The table below lists the lattice parameter c and mean nearest-neighbour distance of 7 crystals of space group Cmcm that contain fluorine, all calculated with PET-OMat-S in UPET 0.3.1.

```
crystal   c (Å)  mean nearest-neighbour distance (Å)
LiCu2F5  9.8606                               1.9197
NaFeF3   7.5381                               2.1480
NaCoF3   7.5154                               2.1124
NaCrF3   7.4615                               2.1745
NaBF4    6.9114                               1.5698
MgCdHF3  6.7030                               1.9252
Fe2OF3   6.2084                               2.0056
```

The mean nearest-neighbour distance ranges from 1.5698 Å for NaBF4 up to 2.1745 Å for NaCrF3. For these crystals, the lattice parameter c and the mean nearest-neighbour distance do not appear to be related in any clear way.